Elastic constant C44 and Debye temperature of crystals that contain phosphorus

The table lists elastic constant C44 and Debye temperature for 19 crystals that contain phosphorus, calculated with SevenNet-l3i5 in SevenNet.

```
crystal             C44 (GPa)  elastic Debye temperature (K)
CuGeP2 (I-42d)          34.70                          302.0
ZrFeP (P-62m)          105.50                          427.6
Cs2CuPBr6 (P4/mmm)      11.93                          185.5
GaInSbP (R3m)           22.02                          243.4
Ba2Sr2P2O (I4/mmm)      13.13                          247.4
AlIn4P5 (R3m)           33.73                          335.2
YInP2 (P4/mmm)          17.85                          286.5
Ta2BP (R-3m)           109.08                          333.9
In5As4P (R3m)           20.99                          229.4
Ba3CdP2O (P4/mmm)        7.62                          180.5
AlGa2P3 (I-4m2)         53.03                          411.0
Al6As5P (P3m1)          28.49                          361.3
BaFe2AsP (I4mm)         35.37                          302.3
GaB2SbP2 (P3m1)         54.45                          447.4
InP (wurtzite)          32.14                          308.7
InTlP2 (R3m)            25.75                          244.6
Cd2SiSnP4 (I-4)         30.41                          272.1
Ga4P3N (P-43m)          42.76                          340.4
Ga2AsP (I-42d)          44.53                          324.2
```

The elastic constant C44 and the Debye temperature largely follow each other: a higher elastic constant C44 usually comes with a higher Debye temperature. An exception: the elastic constant C44 of BaFe2AsP is higher than that of Al6As5P (35.37 GPa against 28.49 GPa), whereas its Debye temperature is lower (302.3 K against 361.3 K). The elastic constant C44 ranges from 7.62 GPa for Ba3CdP2O to 109.08 GPa for Ta2BP.